## Lattice parameter a and density for a set of crystals of space group Fmm2 that contain chlorine

Below are lattice parameter a and density of 11 crystals of space group Fmm2 that contain chlorine. They come from PBEsol calculations run in GPAW.

```
crystal         a (Å)  density (g/cm³)
Na2OsBr3Cl3    9.7617              3.9
Cs2Cu2Br3Cl3  10.1060              4.5
LuYCl3F3       8.4766              3.4
K2OsBr3Cl3     9.7791              4.1
Cs2OsBr3Cl3   10.2075              4.8
Rb2OsBr3Cl3   10.0864              4.5
Cs2Au2Br3Cl3  10.7197              5.3
Cs2SiCl3F3     9.5434              3.3
Cs2Ag2Br3Cl3  10.4289              4.8
Cs2Tl2Br3Cl3  11.0264              4.7
Cs2In2Br3Cl3  10.8498              4.1
```

Of all entries, Cs2Tl2Br3Cl3 has the largest lattice parameter a (11.0264 Å). LuYCl3F3 has the smallest (8.4766 Å). Where the density is higher, the lattice parameter a is usually larger too. The tendency does not hold for Cs2OsBr3Cl3 and Cs2In2Br3Cl3. Cs2OsBr3Cl3 has a higher density (4.8 g/cm³ vs. 4.1 g/cm³). Its lattice parameter a is nonetheless smaller (10.2075 Å vs. 10.8498 Å). Cs2Au2Br3Cl3 and Cs2Tl2Br3Cl3 are another exception. Cs2Au2Br3Cl3 has the higher density, at 5.3 g/cm³ against 4.7 g/cm³. Yet its lattice parameter a is smaller, at 10.7197 Å against 11.0264 Å. The mean lattice parameter a is 10.4117 Å among the 7 crystals that contain caesium. It is 9.5259 Å among the others. In the series Cs2Cu2Br3Cl3 10.1060 Å, Cs2Ag2Br3Cl3 10.4289 Å, Cs2Au2Br3Cl3 10.7197 Å, one element moves down a group. The lattice parameter a rises at each step. Some of these crystals exist only on paper. Calculations like these cannot show which of them can be made.